## Maximum atomic spin moments of crystals that contain cobalt

We consider 10 crystals that contain cobalt. Their maximum atomic spin moments were calculated at the WC level with Quantum ESPRESSO and are listed in the table. Relaxation of the crystal structures had been carried out earlier, with PBE. Unlike the other columns, the mean atomic mass is fixed by the formula and was not calculated.

| crystal | max. spin moment of an atom (μB) | mean atomic mass (u) |
|---|---|---|
| FeCo (CsCl type) | 2.829 | 57 |
| Fe5Co4Pt (P4/mmm) | 2.905 | 71 |
| Fe3CoN (R3m) | 1.843 | 48 |
| CoPt (P4/mmm) | 2.001 | 127 |
| CoCuAg2 (P-6m2) | 1.896 | 85 |
| CaCoO2 (P4/mmm) | 1.724 | 33 |
| MnFe2CoPt8 (Pmm2) | 3.699 | 149 |
| Co4N (Pm-3m) | 1.793 | 50 |
| Fe3Co2Ni (P4/mmm) | 2.807 | 57 |
| Fe2CoPd (P4/mmm) | 2.904 | 69 |

In general, the maximum atomic spin moment is larger where the mean atomic mass is higher, with some exceptions. An example that departs from the trend is CoPt. Its mean atomic mass of 127 u lies above the 69 u of Fe2CoPd, yet its maximum atomic spin moment is smaller: 2.001 μB against 2.904 μB. The tendency likewise fails for CoCuAg2 and FeCo. At 85 u, the mean atomic mass of CoCuAg2 is higher than the 57 u of FeCo, while its maximum atomic spin moment, at 1.896 μB, is smaller than that of FeCo (2.829 μB). Averaged over the 6 crystals that contain iron, the maximum atomic spin moment is 2.831 μB. For the remaining crystals, the average is 1.853 μB. The largest maximum atomic spin moment in the table belongs to MnFe2CoPt8 (3.699 μB), and the smallest to CaCoO2 (1.724 μB).